## Crystals that contain phosphorus, density, minimum direct gap and mean nearest-neighbour distance

The table lists density, minimum direct gap and mean nearest-neighbour distance for 7 crystals that contain phosphorus, all computed with LDA in GPAW.

| crystal | structure | density (g/cm³) | minimum direct gap (eV) | mean nearest-neighbour distance (Å) |
|---|---|---|---|---|
| NaMgP | P6_3mc | 1.8 | 0.9 | 2.608 |
| Al3InAsP3 | Pmm2 | 3.5 | 1.4 | 2.391 |
| Al2SbP | R3m | 3.6 | 0.5 | 2.431 |
| AlGa3P4 | Amm2 | 3.7 | 1.5 | 2.352 |
| ScPO4 | I4_1/amd | 3.8 | 5.1 | 1.638 |
| Al2InAs2P | Imm2 | 4.2 | 1.5 | 2.406 |
| CuPN2 | I-42d | 5.5 | 2.1 | 1.747 |

The minimum direct gap and the mean nearest-neighbour distance tend to move in opposite directions: larger minimum direct gap, smaller mean nearest-neighbour distance. NaMgP breaks the pattern relative to Al2SbP, with a larger minimum direct gap (0.9 eV vs 0.5 eV) but a larger mean nearest-neighbour distance (2.608 Å vs 2.431 Å). NaMgP tops the table in mean nearest-neighbour distance with 2.608 Å, while ScPO4 sits at the bottom with 1.638 Å.